Using TPSS as implemented in Quantum ESPRESSO 7.5, the band gaps were computed for 10 crystals that contain oxygen. The table summarizes these values. Structural relaxation was done separately, with PBEsol, before the properties were calculated. The column for mean atomic mass comes from the chemical formula alone and not from the calculations.

```
crystal,structure,mean atomic mass (u),band gap (eV)
CdO,NiAs type,64,0.0
RuO2,rutile,44,0.0
SrTiO3,P4/mbm,37,2.1
Sr2CaWO6,Fm-3m,50,2.9
Na2CrO4,Cmcm,23,3.0
SrO2,Cmcm,40,3.0
SrZrO3,P4/mbm,45,3.5
Li2TaNbO6,R3,38,3.7
Na2SiO3,Cmc2_1,20,4.4
BeO,P4_2/mnm,13,7.3
```

In general, the band gap is smaller where the mean atomic mass is higher, with some exceptions. The comparison of SrZrO3 with SrTiO3 runs against this pattern. Although SrZrO3 has a higher mean atomic mass (45 u versus 37 u), its band gap of 3.5 eV is larger than that of SrTiO3 (2.1 eV).